For 14 crystals of space group R3 that contain oxygen, the table gives the elastic constant C33 and lattice parameter a, as calculated with PBEsol in the unnamed code.

| crystal | C33 (GPa) | a (Å) |
|---|---|---|
| NaLiNb2O6 | 100 | 5.274 |
| ScFeBi2O6 | 136 | 5.641 |
| LaSc2BiO6 | 149 | 5.714 |
| TiIn3O6 | 169 | 5.456 |
| LuAlIn2O6 | 216 | 5.373 |
| Na2TaNbO6 | 218 | 5.489 |
| MgZnSn2O6 | 219 | 5.290 |
| Li4TaNbVBiO12 | 233 | 5.127 |
| ScCrFeCoO6 | 261 | 5.030 |
| MgCdGeSnO6 | 262 | 5.252 |
| ZrTiZn2O6 | 263 | 5.180 |
| MgZnGe2O6 | 271 | 4.969 |
| MgZnSi2O6 | 322 | 4.750 |
| LaAl2GaO6 | 330 | 5.176 |

The elastic constant C33 tends to be lower where the lattice parameter a is larger. Counterexample: Na2TaNbO6 and NaLiNb2O6. Lattice parameter a: 5.489 Å and 5.274 Å. Elastic constant C33: 218 GPa and 100 GPa. So Na2TaNbO6 has the larger lattice parameter a and yet the higher elastic constant C33. A further counterexample is MgCdGeSnO6 compared with Li4TaNbVBiO12. Its lattice parameter a is larger (5.252 Å against 5.127 Å), and its elastic constant C33 is nevertheless higher (262 GPa against 233 GPa).